**Crystals of three elements: degree of spin polarisation near the Fermi level and maximum atomic spin moment**

Degree of spin polarisation near the Fermi level and maximum atomic spin moment were calculated for 6 crystals of three elements with WC in Quantum ESPRESSO and are collected below. Input structures: relaxed with PBE. Note on mean atomic mass: derived from the formula only.

| crystal | structure | mean atomic mass (u) | degree of spin polarisation (%) | max. spin moment of an atom (μB) |
|---|---|---|---|---|
| Li2CrTe2 | P-4m2 | 64.2 | 100.00 | 3.6 |
| Li2FeTe2 | P-4m2 | 65.0 | 96.63 | 3.3 |
| FeCo2Ni2 | I4/mmm | 58.2 | 69.96 | 2.6 |
| ZnCo3N | Pm-3m | 51.2 | 42.61 | 1.0 |
| Fe2MoB4 | Immm | 35.8 | 64.45 | 0.7 |
| Cr6CoCu | P-6m2 | 54.3 | 13.85 | 0.7 |

Where the maximum atomic spin moment is larger, the degree of spin polarisation near the Fermi level is mostly higher too. ZnCo3N vs Fe2MoB4: the maximum atomic spin moment of ZnCo3N is larger (1.0 μB vs 0.7 μB), its degree of spin polarisation near the Fermi level lower (42.61 % vs 64.45 %). Contrary to the trend.